We run PBE calculations in CP2K 2026.2 on 9 crystals that contain germanium and collect their effective electron mass, effective hole mass, minimum direct gap and formation energy in the table below.

\begin{tabular}{lrrrrr}
\hline
crystal & structure & electron mass (mₑ) & hole mass (mₑ) & minimum direct gap (eV) & formation energy (eV/atom) \\
\hline
BaSi3GeO9 & P-6c2 & 0.52 & 2.265 & 4.09 & -2.57 \\
ZrGe3O8 & Pm & 0.57 & 7.117 & 3.16 & -1.86 \\
Hf2GeO6 & P-3m1 & 0.79 & 0.983 & 2.27 & -2.63 \\
SrMoGeO6 & P312 & 0.78 & 2.335 & 1.96 & -2.09 \\
Si2GeSnO8 & Pmmm & 0.26 & 1.563 & 1.58 & -1.82 \\
GeSnSe4 & I-4 & 0.28 & 0.505 & 1.42 & -0.27 \\
ZrHfGe2O8 & P-4m2 & 0.24 & 1.615 & 0.88 & -2.29 \\
MgZn2Ge3O6 & P3m1 & 0.44 & 0.964 & 0.51 & -1.21 \\
Cd2GeSnO6 & R3 & 0.13 & 2.097 & 0.50 & -1.22 \\
\hline
\end{tabular}

The minimum direct gap runs from 0.50 eV for Cd2GeSnO6 up to 4.09 eV for BaSi3GeO9. Minimum direct gap and effective electron mass tend to move together here: a larger minimum direct gap usually comes with a larger effective electron mass. BaSi3GeO9 breaks this: its minimum direct gap is 4.09 eV against 2.27 eV for Hf2GeO6, so it has the larger minimum direct gap, yet its effective electron mass of 0.52 mₑ is smaller than the 0.79 mₑ of Hf2GeO6. Another pair that doesn't fit is Si2GeSnO8 and MgZn2Ge3O6. If you put their numbers side by side, the minimum direct gap is 1.58 eV for Si2GeSnO8 and 0.51 eV for MgZn2Ge3O6, so Si2GeSnO8 has the larger minimum direct gap. The effective electron mass, though, is 0.26 mₑ for Si2GeSnO8 and 0.44 mₑ for MgZn2Ge3O6, which makes it smaller for Si2GeSnO8.